Computed maximum atomic spin moment and maximum gap near the Fermi level for point defects in crystals that contain caesium

Below are the calculated maximum atomic spin moment and maximum gap near the Fermi level of 6 point defects in crystals that contain caesium. All values come from PBE+D3(BJ) calculations in CP2K. All calculations start from structures relaxed with PBEsol.

| crystal | crystal structure | defect | max. spin moment of an atom (μB) | max. gap near the Fermi level (eV) |
|---|---|---|---|---|
| CsCl | rock salt | H interstitial, cell of 33 atoms | 0.911 | 2.75 |
| CsAgO | I4/mmm | 25% Pb | 0.711 | 1.12 |
| Cs2NaAlCl6 | Fm-3m | H interstitial, cell of 31 atoms | 0.337 | 1.74 |
| Cs2SiAs2 | Ibam | 25% Sn | 0.663 | 0.38 |
| CsICl2 | R-3m | S-doped, cell of 32 atoms | 0.732 | 1.57 |
| Cs2SnBr6 | Fm-3m | 16.7% Se | 0.847 | 1.98 |

The maximum atomic spin moment ranges from 0.337 μB for the H interstitial in Cs2NaAlCl6 to 0.911 μB for the H interstitial in CsCl. In general, the maximum atomic spin moment is larger where the maximum gap near the Fermi level is larger. The H interstitial in Cs2NaAlCl6 does not follow this tendency: its maximum gap near the Fermi level is larger than that of CsAgO with 25% Pb (1.74 eV compared with 1.12 eV), yet its maximum atomic spin moment is smaller (0.337 μB compared with 0.711 μB).